## Results for point defects in crystals that contain copper: density of states near the Fermi level, maximum atomic spin moment and change in volume per atom

Each of the 7 point defects in crystals that contain copper below is given with its density of states near the Fermi level, maximum atomic spin moment and change in volume per atom. These were calculated with PBE in the unnamed plane-wave code.

```json
[
  {"crystal": "CoNiCu2", "crystal structure": "Cm", "defect": "25% Pt", "DOS within 0.4 eV of the Fermi level (states/eV per atom)": 1.0, "max. spin moment of an atom (μB)": 1.7, "change in volume (%)": 3.175},
  {"crystal": "Co2Cu3", "crystal structure": "R-3m", "defect": "25% Ni", "DOS within 0.4 eV of the Fermi level (states/eV per atom)": 0.9, "max. spin moment of an atom (μB)": 1.6, "change in volume (%)": -0.287},
  {"crystal": "Zr2Co6Cu6P7", "crystal structure": "Pm", "defect": "14.3% C", "DOS within 0.4 eV of the Fermi level (states/eV per atom)": 0.5, "max. spin moment of an atom (μB)": 0.3, "change in volume (%)": -1.844},
  {"crystal": "Zn2Cu5", "crystal structure": "R-3m", "defect": "25% Mn", "DOS within 0.4 eV of the Fermi level (states/eV per atom)": 0.4, "max. spin moment of an atom (μB)": 2.8, "change in volume (%)": -0.646},
  {"crystal": "AlCu2Ag", "crystal structure": "Cmmm", "defect": "Co-doped, cell of 32 atoms", "DOS within 0.4 eV of the Fermi level (states/eV per atom)": 0.3, "max. spin moment of an atom (μB)": 0.8, "change in volume (%)": -0.440},
  {"crystal": "MnCu2SnS4", "crystal structure": "I-42m", "defect": "25% Br", "DOS within 0.4 eV of the Fermi level (states/eV per atom)": 0.3, "max. spin moment of an atom (μB)": 3.8, "change in volume (%)": 11.280},
  {"crystal": "Al2CuIr", "crystal structure": "Cmme", "defect": "Fe-doped, cell of 32 atoms", "DOS within 0.4 eV of the Fermi level (states/eV per atom)": 0.2, "max. spin moment of an atom (μB)": 2.8, "change in volume (%)": -0.222}
]
```

A larger change in volume per atom goes with a larger maximum atomic spin moment in most cases here. Not every pair fits. For Co2Cu3 with 25% Ni the change in volume per atom is -0.287 %, for Zn2Cu5 with 25% Mn it is -0.646 %, so Co2Cu3 with 25% Ni has the larger change in volume per atom. Its maximum atomic spin moment, 1.6 μB, is still smaller than that of Zn2Cu5 with 25% Mn, 2.8 μB. The mean maximum atomic spin moment is 1.2 μB for the 3 crystals that contain cobalt and 2.5 μB for the rest.